**Lattice parameter b and mean nearest-neighbour distance computed for crystals of space group Pmmn that contain bromine**

The table lists lattice parameter b and mean nearest-neighbour distance for 9 crystals of space group Pmmn that contain bromine, calculated with rev-vdW-DF2 in VASP.

| crystal | b (Å) | mean nearest-neighbour distance (Å) |
|---|---|---|
| BiSBr | 5.594 | 2.85 |
| LuSBr | 5.257 | 2.68 |
| GaSBr | 5.086 | 2.46 |
| NiSBr | 4.726 | 2.29 |
| CrSBr | 4.708 | 2.42 |
| RhSBr | 4.631 | 2.41 |
| CoSBr | 4.394 | 2.29 |
| TiBrO | 4.020 | 2.20 |
| CrBrO | 3.852 | 2.14 |

BiSBr has the largest mean nearest-neighbour distance (2.85 Å), CrBrO the smallest mean nearest-neighbour distance (2.14 Å). In most cases a crystal with a larger mean nearest-neighbour distance also has a larger lattice parameter b. Compared with NiSBr, RhSBr has the larger mean nearest-neighbour distance (2.41 Å against 2.29 Å), yet its lattice parameter b of 4.631 Å is smaller than the 4.726 Å of NiSBr.